Computed lattice parameter a, lattice parameter b and formation energy of crystals of space group Immm that contain nitrogen

We calculated lattice parameter a, lattice parameter b and formation energy for 6 crystals of space group Immm that contain nitrogen. The method was PBEsol. The program was GPAW 26.7.0. The results are listed below.

| crystal | a (Å) | b (Å) | formation energy (eV/atom) |
|---|---|---|---|
| Hf2TeN2 | 3.672 | 4.1162 | -1.4666 |
| Hf2SeN2 | 3.555 | 4.1220 | -1.6665 |
| Hf2SN2 | 3.486 | 4.1354 | -1.7693 |
| YSc2N3 | 3.245 | 4.6212 | -1.9542 |
| Hf2InN3 | 3.198 | 4.5404 | -1.0209 |
| Hf2TiV2N5 | 3.055 | 4.3285 | -1.5327 |

The lattice parameters a mostly run against the lattice parameters b. A crystal with a larger lattice parameter b usually has a smaller lattice parameter a. YSc2N3 and Hf2TiV2N5 are one exception to this. The lattice parameter b of YSc2N3 is larger (4.6212 Å against 4.3285 Å). Its lattice parameter a is larger (3.245 Å against 3.055 Å). The lattice parameter a ranges from 3.055 Å for Hf2TiV2N5 to 3.672 Å for Hf2TeN2. The series Hf2SN2 3.486 Å, Hf2SeN2 3.555 Å, Hf2TeN2 3.672 Å replaces one element by the next one down its group. Each step raises the lattice parameter a.